All values below come from PET-OMAD-S calculations in UPET and give the lattice parameter a and elastic constant C44 of 7 crystals with the Heusler structure.

| crystal | a (Å) | C44 (GPa) |
|---|---|---|
| VGaFe2 | 5.6448 | 132 |
| LiZn2Rh | 5.9322 | 76 |
| TaCuRu2 | 6.0648 | 126 |
| MgInNi2 | 6.1008 | 83 |
| ScGaPd2 | 6.2925 | 46 |
| TiZnAg2 | 6.3082 | 73 |
| YInAu2 | 6.8813 | 36 |

The lattice parameter a ranges from 5.6448 Å for VGaFe2 to 6.8813 Å for YInAu2. A larger lattice parameter a mostly comes with a lower elastic constant C44. Exceptions exist, among them TaCuRu2 and LiZn2Rh. The lattice parameter a of TaCuRu2 is larger (6.0648 Å versus 5.9322 Å), while its elastic constant C44 is higher (126 GPa versus 76 GPa). Compare TaCuRu2 and MgInNi2. Their lattice parameters a nearly match at 6.0648 Å and 6.1008 Å, while their elastic constants C44 stand clearly apart at 126 GPa and 83 GPa.